# Computed data for lead-doped crystals: substitution energy, distance to the site's neighbours and density of states near the Fermi level

All values in the table were calculated with PBEsol in the unnamed plane-wave code and give the substitution energy, distance to the site's neighbours and density of states near the Fermi level of 16 lead-doped crystals.

```
crystal,crystal structure,defect,substitution energy (eV),mean distance to neighbours (Å),DOS within 0.4 eV of the Fermi level (states/eV per atom)
Rh,fcc,"Pb-doped, cell of 27 atoms",1.0,2.74,1.43
HfTi4N4,I4/m,"Pb-doped, cell of 36 atoms",7.7,2.39,0.47
W2MoSi5Ge,Cm,"Pb-doped, cell of 36 atoms",3.1,2.74,0.16
TaVC2,R-3m,"Pb-doped, cell of 28 atoms",8.5,2.31,0.41
ThNi2Ge2,I4/mmm,"Pb-doped, +0.75% biaxial strain in the (001) plane, cell of 25 atoms",1.4,2.66,0.60
Ti2AlN,P6_3/mmc,"Pb-doped, cell of 32 atoms",5.1,2.67,0.44
GaCo,CsCl type,"Pb-doped, cell of 32 atoms",3.0,2.56,0.62
Mg3Sc,Cu3Au type,"Pb-doped, cell of 32 atoms",-1.0,3.16,0.82
InRh,CsCl type,"Pb-doped, cell of 32 atoms",1.4,2.77,0.55
Ti5Ga4,P6_3/mcm,"Pb-doped, cell of 36 atoms",0.8,2.90,1.01
MgPt5P,P4/mmm,"Pb-doped, cell of 28 atoms",2.2,2.86,0.32
ThSb2,Cmme,"Pb-doped, +1.5% biaxial strain in the (110) plane, cell of 24 atoms",1.3,3.27,0.52
HfTi2CN2,Imm2,"Pb-doped, cell of 30 atoms",8.2,2.34,0.34
CoSn2,I4/mcm,"Pb-doped, cell of 24 atoms",0.7,3.15,0.56
BaZnPdSb2,P4/nmm,"Pb-doped, cell of 30 atoms",0.5,2.80,0.29
MoP,WC type,"Pb-doped, cell of 36 atoms",6.1,2.64,0.43
```

In the table, the largest distance to the site's neighbours belongs to Pb-doped ThSb2 (3.27 Å) and the smallest distance to the site's neighbours to Pb-doped TaVC2 (2.31 Å). As a tendency, a smaller distance to the site's neighbours is found together with a higher substitution energy. One exception is Pb-doped ThSb2, whose substitution energy (1.3 eV) is higher than that of Pb-doped BaZnPdSb2 (0.5 eV) while its distance to the site's neighbours (3.27 Å) is larger than that of Pb-doped BaZnPdSb2 (2.80 Å). Energies are reported for neutral defects, taking the pure elements as the source and sink of atoms.